Calculated values of the Debye temperature and Young's modulus are reported for 17 crystals of space group Cm. CP2K was used throughout, with LDA as the method.

| crystal | elastic Debye temperature (K) | Young's modulus (GPa) |
|---|---|---|
| Sc2AlGaO6 | 595 | 180.2 |
| Si6GeSn | 483 | 142.0 |
| Ga3InAsN3 | 418 | 154.1 |
| Al4SbAs3 | 363 | 99.5 |
| Si4GeSn3 | 330 | 96.5 |
| Si6GeSn5 | 310 | 85.3 |
| Al2GaSb2As | 309 | 90.3 |
| SiGe4Sn5 | 286 | 93.3 |
| Ge2SnS3 | 285 | 68.4 |
| AlIn3SbAsP2 | 280 | 80.5 |
| GaInAsN | 278 | 78.0 |
| Al2InSb2As | 277 | 78.8 |
| Ga3InSb3As | 257 | 79.8 |
| Ni3Sn2Bi2 | 251 | 112.6 |
| Sb4TeSe5 | 232 | 68.8 |
| ZnCd2HgSe4 | 188 | 48.5 |
| GeSn2Te3Se | 172 | 41.9 |

Crystals with a higher Young's modulus tend to have a higher Debye temperature as well. An exception is found for Ni3Sn2Bi2 and Si6GeSn5. The Young's modulus of Ni3Sn2Bi2 is higher (112.6 GPa against 85.3 GPa), yet its Debye temperature is lower (251 K against 310 K).